Below are 6 crystals that contain hydrogen. Their band gap and formation energy were calculated with PBE+D3(BJ). The program was GPAW 26.7.0. The mean atomic mass is not a result of the calculations. It follows from the formula.

```
crystal          mean atomic mass (u)  band gap (eV)  formation energy (eV/atom)
La2HSe2I (Pmm2)                 93.94           0.19                     -1.6583
AsHSe3 (R-3)                    62.57           0.00                      0.2269
MnSnH3 (Cmcm)                   35.33           0.00                      0.1756
AsHS3 (R-3)                     34.42           0.00                      0.1608
KH (rock salt)                  20.05           3.45                     -0.2685
Li4HN (I4_1/a)                   7.13           1.88                     -0.4768
```

AsHSe3 has the highest formation energy, with 0.2269 eV/atom. La2HSe2I has the lowest, with -1.6583 eV/atom. The formation energy and the band gap tend to move in opposite directions. There may be exceptions. An exception is KH. Its formation energy of -0.2685 eV/atom is higher than the -1.6583 eV/atom of La2HSe2I. Its band gap of 3.45 eV is larger than the 0.19 eV of La2HSe2I.